**Calculated band gap and formation energy for crystals of space group R3m that contain sulfur**

This section reports calculated band gap and formation energy for 15 crystals of space group R3m that contain sulfur. All values come from r2SCAN calculations carried out in GPAW. Some of the crystals considered exist only on paper, and calculations of this type give no indication of whether all of them can be made.

```
crystal    band gap (eV)  formation energy (eV/atom)
IrHS2                1.6                       -0.39
HgPbS2               1.2                       -0.39
CuSiAsS              0.4                       -0.36
ZnPbS2               1.2                       -0.73
Au3AsS3              0.7                        0.26
AlCdSbS              0.7                       -0.60
CdPbTeS              0.5                       -0.53
HgPbTeS              0.0                       -0.34
Zn3CdSeS3            2.0                       -0.90
Al3AsS3              0.0                       -0.08
CdPbSeS              1.0                       -0.63
CdZnS2               1.8                       -0.88
Zn3CdSe3S            1.7                       -0.84
ZnPbTeS              1.1                       -0.49
ZnCuTeS              0.0                       -0.36
```

Taken as a whole, the table suggests that a smaller band gap usually accompanies a higher formation energy. One departure from the trend involves IrHS2 and CdPbSeS. The formation energy is -0.39 eV/atom for IrHS2 and -0.63 eV/atom for CdPbSeS, whereas the band gap is 1.6 eV and 1.0 eV respectively, so the band gap of IrHS2 is larger despite its higher formation energy. The 3 crystals that contain selenium have a mean band gap of 1.6 eV, against 0.8 eV for the rest.